Calculated maximum shift of a host atom, density of states near the Fermi level and defect formation energy of oxygen interstitials

The table lists maximum shift of a host atom, density of states near the Fermi level and defect formation energy for 10 oxygen interstitials, calculated with PBE in VASP 6.6.1.

| crystal | crystal structure | defect | max. shift of a host atom (Å) | DOS within 0.4 eV of the Fermi level (states/eV per atom) | defect formation energy (eV) |
|---|---|---|---|---|---|
| TaN | P-62m | O interstitial, cell of 37 atoms | 0.077 | 0.10 | −2.030 |
| ZrN | NiAs type | O interstitial, cell of 37 atoms | 0.279 | 0.27 | −0.610 |
| TiCoSi | P-62m | O interstitial, cell of 28 atoms | 0.154 | 0.68 | −0.194 |
| Ta2N | P-31m | O interstitial, cell of 28 atoms | 0.077 | 0.42 | −1.511 |
| Zn11Cd | Pmm2 | O interstitial, cell of 25 atoms | 1.410 | 0.26 | −1.862 |
| NaAg2 | cubic Laves | O interstitial, cell of 25 atoms | 0.207 | 0.28 | −0.813 |
| Hf2S | P6_3/mmc | O interstitial, cell of 25 atoms | 0.079 | 0.43 | −4.866 |
| Ti2O | CdI2 type | O interstitial, cell of 28 atoms | 0.092 | 0.47 | 1.428 |
| HfTiB2 | P2_1/m | O interstitial, cell of 33 atoms | 0.367 | 0.47 | −3.020 |
| Al2Pd3 | I4/mmm | O interstitial, cell of 26 atoms | 0.249 | 0.33 | −1.492 |

No consistent trend links defect formation energy and density of states near the Fermi level in these data. If the table is split, the 3 crystals that contain titanium come to a mean density of states near the Fermi level of 0.54 states/eV per atom, the rest to 0.30 states/eV per atom. No crystal in the table exceeds the O interstitial in TiCoSi in density of states near the Fermi level (0.68 states/eV per atom), and none falls below the O interstitial in TaN (0.10 states/eV per atom). All defects are neutral. Defect energies refer to exchange of atoms with the pure elements.